## Young's modulus and bulk modulus for a set of crystals that contain tungsten

Listed below are 8 crystals that contain tungsten together with their Young's modulus and bulk modulus, as calculated in MACE 0.3.16 at the MACE-MPA-0 level.

\begin{tabular}{lrrr}
\hline
crystal & structure & Young's modulus (GPa) & bulk modulus (GPa) \\
\hline
NbReW & Cmme & 343.5 & 344.81 \\
Mn3W3B4 & Amm2 & 398.1 & 273.54 \\
Hf3W2MoN6 & P3 & 119.3 & 251.31 \\
CoWMo2 & C2/m & 197.7 & 245.82 \\
ZrHf2W3N6 & P3 & 142.7 & 242.89 \\
Co6RuW & P-6m2 & 321.4 & 241.94 \\
CoNiWSi6 & P3m1 & 114.7 & 158.59 \\
In2WB2 & Imm2 & 95.1 & 107.52 \\
\hline
\end{tabular}

- There is a tendency, rather than a strict rule, for a higher bulk modulus to accompany a higher Young's modulus.
- The trend does not hold for Hf3W2MoN6 and Co6RuW. Although the bulk modulus of Hf3W2MoN6 is higher (251.31 GPa against 241.94 GPa), its Young's modulus of 119.3 GPa is lower than the 321.4 GPa of Co6RuW.
- The crystals ZrHf2W3N6 and Co6RuW have nearly the same bulk modulus (242.89 GPa and 241.94 GPa) but clearly different Young's moduli (142.7 GPa and 321.4 GPa).
- For the bulk modulus, the extremes are NbReW (344.81 GPa) and In2WB2 (107.52 GPa), the former being the highest and the latter the lowest.